**Worked example: the layer spacing and energy above the bulk of sheets that contain molybdenum**

The following table gives calculated values for the layer spacing and energy above the bulk of 10 sheets that contain molybdenum. The calculations were carried out in CP2K 2026.2 with LDA.

<table>
<tr><th>crystal</th><th>form</th><th>layer spacing (Å)</th><th>energy above the bulk (J/m²)</th></tr>
<tr><td>MoSnS4</td><td>2 layers</td><td>5.56</td><td>0.430</td></tr>
<tr><td>TiVMo2Te8</td><td>2 layers</td><td>13.17</td><td>0.378</td></tr>
<tr><td>MoSO</td><td>2 layers</td><td>7.74</td><td>0.333</td></tr>
<tr><td>MoS2</td><td>2 layers</td><td>5.93</td><td>0.377</td></tr>
<tr><td>MoAsBr</td><td>4 layers</td><td>6.43</td><td>0.751</td></tr>
<tr><td>Mo3SeS5</td><td>2 layers</td><td>6.01</td><td>0.349</td></tr>
<tr><td>MoTeS</td><td>2 layers</td><td>6.50</td><td>0.497</td></tr>
<tr><td>Mo3Se2S4</td><td>2 layers</td><td>6.16</td><td>0.290</td></tr>
<tr><td>MoSeS</td><td>3 layers</td><td>6.19</td><td>0.378</td></tr>
<tr><td>VMoS4</td><td>2 layers</td><td>5.84</td><td>0.427</td></tr>
</table>

Among these crystals, the layer spacing is largest for TiVMo2Te8 and smallest for MoSnS4, with values of 13.17 Å and 5.56 Å respectively. Knowing the energy above the bulk of a crystal in this table does not allow a reliable guess at its layer spacing. Although TiVMo2Te8 and MoS2 have almost equal energy above the bulk, 0.378 J/m² and 0.377 J/m², their values of layer spacing are clearly different, 13.17 Å and 5.93 Å.